This entry records calculated electron affinity and band gap for 12 single layers. All values were obtained with LDA as implemented in SIESTA. The crystal structures were relaxed beforehand with r2SCAN+rVV10.

```
crystal	electron affinity (eV)	band gap (eV)
MgH2O2	0.842	3.90
NbSn2BiO6	2.928	2.69
GeSnS3	3.856	1.88
MoSe2	4.199	1.49
Ag2WSe4	4.215	1.15
WMoTe4	4.083	1.08
WTe2	3.883	1.08
MoTe4Br	4.140	1.08
SnBiSbTe4	4.494	0.74
Hf2TiS6	5.633	0.64
Ge2Sb2S5	5.012	0.61
Ge2Sb2Se5	4.911	0.61
```

For the 3 entries that contain antimony, the band gap averages 0.65 eV. The remaining entries average 1.67 eV. On the whole, the band gap is smaller where the electron affinity is larger, though the tendency is not strict.

The tendency does not hold for MoSe2 and WTe2. Although the electron affinity of MoSe2 is larger (4.199 eV, compared with 3.883 eV), its band gap of 1.49 eV is larger than the 1.08 eV of WTe2. Another exception concerns Ag2WSe4 and WMoTe4. Of the two, Ag2WSe4 has the larger electron affinity, 4.215 eV as opposed to 4.083 eV. Its band gap, however, is larger than that of WMoTe4, at 1.15 eV against 1.08 eV.